# Overview of formation energy, mean nearest-neighbour distance and density in crystals of three elements

We ran PET-MAD-S 1.6 calculations in UPET for 17 crystals of three elements, and the table shows the resulting formation energy, mean nearest-neighbour distance and density. No calculation was needed for the mean atomic mass, because it is set by the formula of each crystal.

```
crystal	structure	formation energy (eV/atom)	mean nearest-neighbour distance (Å)	density (g/cm³)	mean atomic mass (u)
HfPt4Ge	P-6m2	-0.6351	2.651	17.5	171.91
NbWMo	P-3m1	-0.0386	2.760	12.5	124.23
AlIn5Sb6	P-4m2	-0.2365	2.794	5.4	110.97
Ge3Sn2Te5	C2/m	-0.1047	2.986	6.2	109.33
ScHfRu2	P4/mmm	-0.7803	2.780	10.6	106.40
HfTa2C3	Immm	-0.8783	2.240	13.9	96.07
ZnCd4Se5	I-4m2	-0.7762	2.600	5.5	90.99
Ag2PtH2	Immm	0.0751	1.793	11.5	82.57
Zn2HgS3	Imm2	-0.7480	2.369	5.5	71.25
Ta2Nb3N5	Cm	-1.3699	2.216	10.9	71.07
TiAlRu2	P4/mmm	-0.8032	2.625	8.3	69.25
Cs2SnCl6	Fm-3m	-1.8078	2.733	3.5	66.36
Al4CuRu	Cmmm	-0.3623	2.569	5.4	45.42
Ga6PN5	Cm	-0.5034	1.982	5.7	43.28
Al3Ga5C6	Pm	0.1733	1.991	5.0	35.83
LiZnN	half-Heusler	-0.4274	2.109	5.0	28.78
Na2Li3F5	I4/mmm	-3.0508	1.999	2.7	16.18
```

Looking at mean nearest-neighbour distance and mean atomic mass side by side, most crystals with a larger mean nearest-neighbour distance also show a higher mean atomic mass. An example that goes the other way: the mean nearest-neighbour distance of Cs2SnCl6 (2.733 Å) is larger than that of HfTa2C3 (2.240 Å), and still Cs2SnCl6 has a lower mean atomic mass, 66.36 u compared with 96.07 u. The same happens with Al4CuRu and Ag2PtH2. Although Al4CuRu has a larger mean nearest-neighbour distance than Ag2PtH2 (2.569 Å versus 1.793 Å), its mean atomic mass of 45.42 u is lower than that of Ag2PtH2, which is 82.57 u. If you sort by mean nearest-neighbour distance, Ge3Sn2Te5 comes out on top with 2.986 Å, while Ag2PtH2 sits at the bottom with 1.793 Å. Although HfPt4Ge and TiAlRu2 match closely in mean nearest-neighbour distance, at 2.651 Å and 2.625 Å, they differ clearly in mean atomic mass, at 171.91 u and 69.25 u.